Results for crystals of space group I-42m that contain nitrogen: band gap and lattice parameter a

We consider 10 crystals of space group I-42m that contain nitrogen. Their band gap and lattice parameter a were computed in VASP 6.6.1 at the r2SCAN level and are listed below. Unlike the other columns, the mean atomic mass requires no calculation. The formula determines it. The results say nothing about whether every crystal here can be made. Several may exist only on paper.

| crystal | band gap (eV) | a (Å) | mean atomic mass (u) |
|---|---|---|---|
| In4AsPN2 | 0.00 | 5.5099 | 74.1 |
| Ga4SbPN2 | 0.00 | 5.1666 | 57.5 |
| Al4AsPN2 | 0.00 | 4.9639 | 30.2 |
| Ga4AsPN2 | 0.00 | 5.0488 | 51.6 |
| CsKY2Cd2N4 | 0.47 | 5.9566 | 63.1 |
| Al4SeCN2 | 0.86 | 4.7726 | 28.4 |
| Al4CSN2 | 1.28 | 4.6826 | 22.5 |
| Ga3InN4 | 1.36 | 4.6365 | 47.5 |
| Al4CN2O | 2.46 | 4.3874 | 20.5 |
| GaAl3N4 | 3.97 | 4.4013 | 25.8 |

On the whole, the lattice parameter a is larger where the mean atomic mass is higher. This is a tendency, not a law. Compare Ga3InN4 and Al4SeCN2. The mean atomic mass of Ga3InN4 is higher, at 47.5 u against 28.4 u. Yet its lattice parameter a is smaller: 4.6365 Å against 4.7726 Å.

The mean lattice parameter a is 4.6416 Å among the 5 crystals that contain aluminium. It is 5.2637 Å among all other entries. In the series Al4AsPN2 4.9639 Å, Ga4AsPN2 5.0488 Å, In4AsPN2 5.5099 Å, one element is replaced by the next one down its group. With each step, the lattice parameter a increases.